Here we compare 7 crystals of space group I4/mmm. We calculate their Fermi velocity, density of states near the Fermi level and density with PBE, using VASP.

```
crystal	mean Fermi velocity (×10⁵ m/s)	DOS within 0.2 eV of the Fermi level (states/eV per atom)	density (g/cm³)
LiAu3	10.62	0.24	14.737
Al2Pt	9.67	0.24	8.989
AgTe2Se	8.96	0.39	6.953
MnAu2	7.88	0.33	14.713
LuAg2	6.58	0.36	10.445
CaCu2	5.88	0.42	4.979
Co2NiCu	2.61	1.18	8.927
```

LiAu3 has the highest density in the table, 14.737 g/cm³, and CaCu2 has the lowest density, 4.979 g/cm³. The density of states near the Fermi level and the density mostly move in opposite directions in this table. The tendency fails for MnAu2 against Al2Pt: the density of states near the Fermi level of MnAu2 is higher (0.33 states/eV per atom versus 0.24 states/eV per atom), and still its density is higher (14.713 g/cm³ versus 8.989 g/cm³).